This table holds calculated volume per atom and density for 13 crystals that contain tin. The method is PBEsol, the program VASP 6.6.1.

| crystal | volume per atom (Å³) | density (g/cm³) |
|---|---|---|
| Mg4SnN4 (P-43m) | 13.077 | 3.8 |
| Si5GeSn2 (Amm2) | 23.564 | 4.0 |
| Si4GeSnC2 (I-4) | 15.759 | 4.3 |
| GeSn3 (P-4m2) | 31.886 | 5.6 |
| Sn6BiAs3 (R-3m) | 31.536 | 6.0 |
| Sn3TeSeS (Cm) | 26.878 | 6.1 |
| La2ZnSnO6 (Fm-3m) | 12.779 | 7.2 |
| ZrRuSnPbO6 (Imm2) | 13.181 | 7.7 |
| FeSnAs (Pmn2_1) | 17.355 | 8.0 |
| In2CuAuSn6 (C2) | 23.909 | 8.4 |
| Ge5SnPb6 (P3m1) | 26.627 | 9.0 |
| Ni2AgSn2 (P3m1) | 16.638 | 9.2 |
| IrSn4 (Ccce) | 22.753 | 9.7 |

Across this table, volume per atom and density are not clearly related. Dividing the mean atomic mass (in u) by the volume per atom (in Å³) and multiplying by 1.6605 gives the density in g/cm³. The density ranges from 3.8 g/cm³ for Mg4SnN4 to 9.7 g/cm³ for IrSn4.